Properties of point defects in crystals that contain tin: density of states near the Fermi level, distance to the site's neighbours and change in volume per atom

The table below lists the density of states near the Fermi level, distance to the site's neighbours and change in volume per atom of 10 point defects in crystals that contain tin, calculated with r2SCAN+D3(BJ) in the unnamed code.

```
crystal	crystal structure	defect	DOS within 0.4 eV of the Fermi level (states/eV per atom)	mean distance to neighbours (Å)	change in volume (%)
TaSn2Se4S2	P3m1	N-doped, cell of 36 atoms	0.240	2.0345	-0.3
CdSn5O6	Pmm2	8.33% N	0.082	2.1513	1.2
SnO	P4/nmm	5% N	0.075	2.1593	-1.5
Pt3SnSe6S2	P3m1	P-doped, cell of 48 atoms	0.145	2.3856	-1.1
NbSnSeS3	Cm	Sb-doped, cell of 36 atoms	0.268	2.4740	2.2
Nb2Sn2SeS7	P3m1	Bi-doped, cell of 36 atoms	0.342	2.7810	3.0
NbSn2Se3S3	P3m1	Te-doped, cell of 36 atoms	0.239	2.8233	1.1
CuAuSn2	P312	11.1% Ag	0.330	2.8466	1.1
CdAg5Sn2	Pmm2	Hg-doped, cell of 32 atoms	0.260	3.0366	0.3
CdSnTe3	R3m	14.3% Sb	0.496	3.0873	0.1
```

At 0.496 states/eV per atom, CdSnTe3 with 14.3% Sb has the highest density of states near the Fermi level in the table, and SnO with 5% N, at 0.075 states/eV per atom, has the lowest. Across the table, the distance to the site's neighbours is usually larger where the density of states near the Fermi level is higher. Compared with Hg-doped CdAg5Sn2, Bi-doped Nb2Sn2SeS7 has a higher density of states near the Fermi level (0.342 states/eV per atom versus 0.260 states/eV per atom) but a smaller distance to the site's neighbours (2.7810 Å versus 3.0366 Å), contrary to the general pattern. N-doped TaSn2Se4S2 and Te-doped NbSn2Se3S3 have nearly the same density of states near the Fermi level (0.240 states/eV per atom and 0.239 states/eV per atom), but their distance to the site's neighbours differs clearly: 2.0345 Å against 2.8233 Å.